### Point defects in crystals that contain germanium: maximum shift of a host atom and density of states near the Fermi level

The following table covers 15 point defects in crystals that contain germanium and gives their maximum shift of a host atom and density of states near the Fermi level as calculated with PBEsol in GPAW.

```
crystal    crystal structure                                                       defect  max. shift of a host atom (Å)  DOS within 0.4 eV of the Fermi level (states/eV per atom)
WSiGe                   I4mm                          Si-on-Ge antisite, cell of 27 atoms                            0.0                                                       0.19
SiGe3Sn2                P3m1                          Ge-on-Si antisite, cell of 24 atoms                            0.0                                                       0.09
Ge                     Pm-3m                                 Ge vacancy, cell of 31 atoms                            0.1                                                       0.45
CaGaGe              P6_3/mmc                  Ca vacancy (next to 6 Ge), cell of 35 atoms                            0.1                                                       0.18
Ge3Sn                   P3m1            Sn-on-Ge antisite (site 5 of 6), cell of 32 atoms                            0.1                                                       0.17
Ge2Sn                  P-3m1           Sn-on-Ge antisite (next to 4 Ge), cell of 24 atoms                            0.1                                                       0.08
SiGe4Sn                 P3m1  Sn-on-Ge antisite (next to 3 Ge and 1 Sn), cell of 24 atoms                            0.2                                                       0.08
Nb3Ge                  Pm-3n                                 Nb vacancy, cell of 31 atoms                            0.2                                                       0.98
Ge2PbC3                 P3m1                   Ge vacancy (site 1 of 2), cell of 23 atoms                            0.3                                                       0.16
Si4Ge3C                 Amm2            C-on-Si antisite (next to 4 Ge), cell of 32 atoms                            0.3                                                       0.13
Si3GeC2                 Pmm2                   Si vacancy (site 2 of 4), cell of 23 atoms                            0.4                                                       0.19
GeSn                    P3m1                  Sn vacancy (next to 4 Sn), cell of 31 atoms                            0.6                                                       0.27
Si4GeSnC4               P3m1                    C vacancy (site 1 of 4), cell of 29 atoms                            1.3                                                       0.12
Ge3C                    P3m1                                  C vacancy, cell of 35 atoms                            1.5                                                       0.20
SiGe2Sn                  R3m                            Ge interstitial, cell of 29 atoms                            1.6                                                       0.17
```

The density of states near the Fermi level gives no useful indication of the maximum shift of a host atom here.